The values below are calculated with r2SCAN in VASP and cover the formation energy and mean nearest-neighbour distance of 17 crystals of space group P-3m1. Only the mean atomic mass derives from the formula itself, not from the calculations.

| crystal | mean atomic mass (u) | formation energy (eV/atom) | mean nearest-neighbour distance (Å) |
|---|---|---|---|
| SiGeO4 | 27.45 | -2.31 | 1.6473 |
| AlInCu2O4 | 41.61 | -1.73 | 1.9019 |
| LaTiAl2O6 | 33.67 | -3.18 | 1.9248 |
| K3NaTe2O8 | 37.39 | -1.56 | 2.0351 |
| Al2SnC2 | 39.34 | 0.34 | 2.1870 |
| TaMoN2 | 76.23 | -0.79 | 2.2030 |
| Ta2WC3 | 96.96 | -0.39 | 2.2120 |
| Be2AlNi3 | 36.85 | -0.48 | 2.2831 |
| Ga3Ni2 | 65.31 | -0.44 | 2.4205 |
| Al2GaInSe6 | 71.23 | -0.67 | 2.5211 |
| Al2GaAs3 | 58.08 | -0.19 | 2.6349 |
| TiNb3Al2Ru6 | 82.25 | -0.69 | 2.6620 |
| PtMo | 145.52 | 0.09 | 2.7331 |
| Rb2PtGe2 | 102.26 | -0.13 | 2.7620 |
| ZnPb2TeSe2 | 127.55 | -0.49 | 2.9521 |
| Ba8S7O | 83.69 | -2.36 | 3.0615 |
| Pb3TeSe2 | 151.19 | -0.62 | 3.1179 |

The largest mean nearest-neighbour distance belongs to Pb3TeSe2, with 3.1179 Å. At the other end, the mean nearest-neighbour distance of SiGeO4 is smallest, with 1.6473 Å. A larger mean nearest-neighbour distance largely goes together with a higher mean atomic mass, though not for every pair of crystals. Compared with Ta2WC3, Al2GaAs3 has a larger mean nearest-neighbour distance (2.6349 Å against 2.2120 Å) but a lower mean atomic mass (58.08 u against 96.96 u), contrary to the trend. Be2AlNi3 and AlInCu2O4 form a further counterexample. Although Be2AlNi3 has the larger mean nearest-neighbour distance (2.2831 Å versus 1.9019 Å), it has a lower mean atomic mass, with 36.85 u against 41.61 u for AlInCu2O4. Although the mean nearest-neighbour distance of Al2SnC2 (2.1870 Å) is close to that of Ta2WC3 (2.2120 Å), the two differ clearly in mean atomic mass, with 39.34 u and 96.96 u.